# A table of shear modulus, transverse speed of sound, minimum optical phonon frequency and formation energy for crystals that contain yttrium

Below are 14 crystals that contain yttrium. For each one the table gives the shear modulus, transverse speed of sound, minimum optical phonon frequency and formation energy, as calculated with MACE-MPA-0 in MACE.

| crystal | structure | shear modulus (GPa) | transverse speed of sound (km/s) | min. optical phonon at Γ (cm⁻¹) | formation energy (eV/atom) |
|---|---|---|---|---|---|
| La3Y3TaNbS14 | P1 | 23 | 2.26 | 36 | -1.69 |
| Y2Mg3P4 | P-43m | 15 | 2.41 | 95 | -0.71 |
| La2YCu3O6 | C2/m | 34 | 2.55 | 52 | -2.48 |
| Y3Sb2S | P-3m1 | 37 | 2.59 | 77 | -1.41 |
| YZnNi4 | Cmmm | 62 | 2.86 | 95 | -0.37 |
| CsYHf2O6 | P4/mmm | 81 | 3.20 | -156 | -3.25 |
| YAlInN3 | P3m1 | 68 | 3.30 | 91 | -0.74 |
| La2YScO6 | P2_1/c | 67 | 3.38 | 82 | -3.65 |
| LaYAl2O6 | R3 | 66 | 3.55 | 124 | -3.22 |
| YOs4P12 | Im-3 | 106 | 3.71 | 32 | -0.59 |
| YNbSiGeO8 | I-4m2 | 74 | 3.95 | 114 | -2.72 |
| Y3Sc2InN6 | C2/m | 116 | 4.50 | 80 | -1.42 |
| YSc2InN4 | I-4m2 | 124 | 4.65 | 142 | -1.31 |
| YAlN2 | P4/mmm | 111 | 4.79 | -346 | -1.03 |

A higher shear modulus mostly comes with a higher transverse speed of sound in this table, though not in every case. Exceptions exist. For CsYHf2O6, the shear modulus is 81 GPa and the transverse speed of sound 3.20 km/s, for LaYAl2O6 they are 66 GPa and 3.55 km/s, so the shear modulus of CsYHf2O6 is higher while its transverse speed of sound is lower. For shear modulus, the extremes are YSc2InN4 (124 GPa), with the highest value, and Y2Mg3P4 (15 GPa), with the lowest value. Any negative entry among the phonon frequencies below marks an imaginary frequency, which tells us this form of the structure is not stable. Calculations of this kind say nothing about whether all these crystals can be made. Some of them exist only as predictions.